We calculated the density of states near the Fermi level, band gap, surface energy and work function of 9 films that contain antimony. The method was PBEsol, and the program was Quantum ESPRESSO 7.5. The results are in the table.

```
crystal,crystal structure,film,DOS within 0.2 eV of the Fermi level (states/eV per atom),band gap (eV),surface energy (J/m²),work function (eV)
Li2RuSb2(010),Cmcm,14.0 Å,0.4,0.0,0.17,3.9
Ga2InSb2As(100),I-4m2,11.0 Å,0.4,0.0,0.29,4.5
MgSb2(010),P2_1/m,4.0 Å,0.5,0.0,0.48,4.3
In2AuSb2(001),P2/c,8.6 Å,0.4,0.0,0.49,4.3
CaSb2(010),Cmcm,8.5 Å,0.5,0.0,0.60,3.7
ReSb4(010),P-1,12.9 Å,0.5,0.0,0.60,4.5
Ti3Sn2Sb2(001),C2/m,10.7 Å,0.9,0.0,0.72,4.5
CrSb(11-20),NiAs type,5.9 Å,0.6,0.0,1.33,4.5
InPt4Sb(010),C2/m,4.0 Å,0.5,0.0,1.56,4.9
```

The surface energy was highest for InPt4Sb(010) (1.56 J/m²) and lowest for Li2RuSb2(010) (0.17 J/m²). We saw a tendency in the table. Where the density of states near the Fermi level was higher, the surface energy was mostly higher too. The tendency failed for Ti3Sn2Sb2(001) and InPt4Sb(010). Ti3Sn2Sb2(001) had a higher density of states near the Fermi level (0.9 states/eV per atom against 0.5 states/eV per atom). But its surface energy of 0.72 J/m² was lower than the 1.56 J/m² of InPt4Sb(010).